Minimum direct gap, electron affinity and ionisation energy of films with (100) faces

For 12 films with (100) faces, the table gives the minimum direct gap, electron affinity and ionisation energy as obtained from HSE06@PBE calculations carried out with GPAW 26.7.0. The geometries entering these calculations come from an earlier relaxation with LDA.

```
crystal          crystal structure                     film  minimum direct gap (eV)  electron affinity (eV)  ionisation energy (eV)
MgZnF4(100)                   Cmmm                    6.5 Å                      7.2                     4.0                    11.1
RbGaF4(100)                      –    7 Å, F at the surface                      7.8                     2.6                    10.4
RbGaClF3(100)                    –   7 Å, Cl at the surface                      6.9                     2.4                     9.2
SiO2(100)                 P4_12_12                    7.4 Å                      7.5                     1.7                     9.2
Ga2O3(100)                       –  12 Å, Ga at the surface                      4.2                     4.1                     8.3
SnO2(100)                 I4_1/amd                    6.0 Å                      3.0                     4.9                     7.9
SiGeN2O(100)                  P2_1                    4.8 Å                      4.5                     3.5                     7.8
BeGaAgS3(100)                  P-1                   14.6 Å                      1.7                     5.2                     6.8
Li3AlGa2O6(100)               C2/m                   12.9 Å                      3.9                     2.6                     6.5
GaAlP2(100)                  P-4m2                    5.8 Å                      1.3                     4.9                     6.0
GaIn2P3(100)                  Imm2                    6.0 Å                      1.6                     4.5                     5.6
SiGe4(100)                    C2/m         11.4 Å, H-capped                      1.8                     3.3                     4.9
```

On the whole, the minimum direct gap is larger where the ionisation energy is higher. The trend does not hold for GaAlP2(100) and SiGe4(100). With 6.0 eV, GaAlP2(100) has the higher ionisation energy (against 4.9 eV for SiGe4(100)), but its minimum direct gap is smaller: 1.3 eV against 1.8 eV. The ionisation energy ranges from 4.9 eV for SiGe4(100) to 11.1 eV for MgZnF4(100). The mean ionisation energy is 10.2 eV for the 3 crystals that contain fluorine and 7.0 eV for all other crystals in the table.